**Calculation of band gap, effective hole mass and bulk modulus for crystals of four elements**

For 13 crystals of four elements, the band gap, effective hole mass and bulk modulus were calculated with Quantum ESPRESSO 7.5 at the PBE level. The results are given in the table. The mean atomic mass is not a result of the calculations but follows directly from the chemical formula. Band gaps calculated with PBE are usually smaller than measured ones.

```
crystal               band gap (eV)  mean atomic mass (u)  hole mass (mₑ)  bulk modulus (GPa)
Zn6Te4SeS (C222)               0.96                    84            0.20               49.28
ZnGaInTe4 (I-4)                0.89                   109            0.20               26.45
CsPbIF2 (P4/mmm)               2.19                   101            0.30               25.01
GaInCdSe4 (I-4)                1.10                    88            0.30               28.89
YSc2GaN4 (P4/mmm)              0.30                    38            0.34              175.32
YSc2In2N5 (Immm)               1.02                    48            0.48              170.51
ScAl2In3N6 (P31m)              1.23                    44            0.54              144.15
Mg2ZrTiS6 (R3)                 1.10                    38            0.63               72.67
Li4PbSe2I2 (P4/mmm)            0.87                    72            0.95               23.30
K4AgAuSb2 (C2/m)               1.07                    88            1.22               17.25
Cs2Ca2BrCl5 (I4/mmm)           4.97                    60            1.51               22.96
BaSrCl2F2 (Imma)               5.68                    56            1.53               41.98
Li7AgAuN3 (R3m)                0.41                    33            1.53               64.50
```

The highest bulk modulus in the table is found for YSc2GaN4 (175.32 GPa), and the lowest for K4AgAuSb2 (17.25 GPa). Where the bulk modulus is higher, the mean atomic mass is mostly lower.

Not every pair fits. For GaInCdSe4 the bulk modulus is 28.89 GPa and the mean atomic mass is 88 u. For Cs2Ca2BrCl5 they are 22.96 GPa and 60 u. The mean atomic mass of GaInCdSe4 is higher, although its bulk modulus is higher. The mean bulk modulus is 163.33 GPa for the 3 crystals that contain scandium and 37.23 GPa for those that do not.